Calculated density and volume per atom of crystals of space group P4/mmm

We calculated the density and volume per atom of 19 crystals of space group P4/mmm with PET-MAD-S 1.6, using UPET, and the results are given below.

```
crystal     density (g/cm³)  volume per atom (Å³)
Hf5Nb3C8               11.0                  12.0
CuPt                   15.9                  13.5
CuW                    14.9                  13.8
BaCaZr2O6               5.3                  14.3
TiNbAl5W                6.0                  16.0
YBi2ClO4                7.5                  16.7
Cu4BrCl3                5.4                  16.8
Al4PtRh                 6.6                  17.0
SrAlS2F                 3.7                  17.7
GaAs                    6.1                  19.8
LiSbS2                  4.0                  19.9
Sc2AlGaAs4              5.1                  20.0
K2HF                    2.0                  20.1
HfTeH2                  6.1                  21.1
MgIn                    5.2                  22.4
ZrHfSe4                 6.9                  23.5
K2PdBr4                 3.5                  33.9
BaNa4S2I2               2.9                  34.3
Cs2GeSnI6               4.5                  45.1
```

The lowest density in the table belonged to K2HF (2.0 g/cm³), the highest to CuPt (15.9 g/cm³). Where the density was higher, the volume per atom was usually smaller.

A counterexample was ZrHfSe4 compared with SrAlS2F. Its density of 6.9 g/cm³ exceeded the 3.7 g/cm³ of SrAlS2F, but its volume per atom of 23.5 Å³ was larger than the 17.7 Å³ of SrAlS2F. Although the volume per atom was larger for ZrHfSe4, its mean atomic mass of 97.6 u, against 39.5 u for SrAlS2F, made it the denser of the two. Another pair that did not follow the tendency was Cs2GeSnI6 and K2HF. Cs2GeSnI6 had the higher density (4.5 g/cm³ versus 2.0 g/cm³), but its volume per atom was larger, at 45.1 Å³ against 20.1 Å³. The higher density of Cs2GeSnI6 came from its heavier atoms: the mean atomic mass was 121.9 u, compared with 24.6 u for K2HF. This outweighed its larger volume per atom. Across the table, the 3 crystals that contain copper had a mean density of 12.1 g/cm³, and the others one of 5.4 g/cm³.